# How films that contain tellurium compare: ionisation energy, electron affinity and band gap

We calculated the ionisation energy, electron affinity and band gap of 11 films that contain tellurium. The method was AM05, and the program was SIESTA. The results fill the table below. The atom positions and cell shapes come from an earlier relaxation with PBEsol.

```
crystal	crystal structure	film	ionisation energy (eV)	electron affinity (eV)	band gap (eV)
ScZn2Te3H(11-20)	P-6m2	3.9 Å	5.44	4.6	0.8
Cd2Hg2Te3Se(11-20)	P3m1	4.5 Å	5.38	3.2	2.2
Zn5Te2Se2S(11-20)	R3m	8.1 Å	5.37	3.2	2.2
Cd3Te2Se(100)	I-4m2	9.0 Å	5.24	3.7	1.5
CdHg2Te3(010)	Imm2	6.9 Å	4.96	3.6	1.4
Ge3TeSeS(11-20)	P3m1	7.9 Å	4.80	4.0	0.8
GaCuTeS(11-20)	R3m	6.0 Å	4.80	4.5	0.3
YInTeSe(11-20)	R3m	4.2 Å	4.79	3.0	1.8
GeSn4Te4Se(11-20)	R3m	4.3 Å	4.45	3.7	0.8
Pb3Te2Se(110)	I4/mmm	6.3 Å	4.39	3.3	1.0
SnPb2TeSe2(010)	Imm2	6.2 Å	4.20	3.2	1.0
```

Crystals with a larger electron affinity mostly have a smaller band gap. The rule is not strict, though. Cd3Te2Se(100) and Pb3Te2Se(110) go against the trend. The electron affinity is 3.7 eV for Cd3Te2Se(100) and 3.3 eV for Pb3Te2Se(110). But the band gap is 1.5 eV for Cd3Te2Se(100) and 1.0 eV for Pb3Te2Se(110), so it is larger for Cd3Te2Se(100). The electron affinity ranges from 3.0 eV for YInTeSe(11-20) up to 4.6 eV for ScZn2Te3H(11-20). On average, the electron affinity is 3.4 eV for the 8 crystals that contain selenium, and 4.2 eV for the others.